**Crystals of space group I4/mmm: calculated Fermi velocity, mean nearest-neighbour distance and net spin moment per atom**

Below are calculated values of the Fermi velocity, mean nearest-neighbour distance and net spin moment per atom for 7 crystals of space group I4/mmm, obtained with PBEsol in the unnamed plane-wave code. The mean atomic mass listed in the table is taken from the formula rather than from the calculations.

```
crystal	mean Fermi velocity (×10⁵ m/s)	mean atomic mass (u)	mean nearest-neighbour distance (Å)	net moment per atom (μB)
Ti2Co	2.7	52	2.5550	0.066
Fe2Ni	3.6	57	2.4374	1.774
CrNi3	2.5	57	2.4437	0.282
MnGaNi2	4.4	61	2.5010	1.007
CoCu2	3.6	62	2.4520	0.526
NiAgRh2	3.0	93	2.6483	0.337
Ni2Pt	2.9	104	2.4924	0.531
```

The Fermi velocity tends to follow the net spin moment per atom, being higher for most crystals whose net spin moment per atom is larger. A counterexample is Fe2Ni, whose net spin moment per atom (1.774 μB) is larger than that of MnGaNi2 (1.007 μB) but whose Fermi velocity (3.6 ×10⁵ m/s) is lower than the value for MnGaNi2 (4.4 ×10⁵ m/s). Of all the crystals listed, MnGaNi2 has the highest Fermi velocity (4.4 ×10⁵ m/s) and CrNi3 the lowest (2.5 ×10⁵ m/s).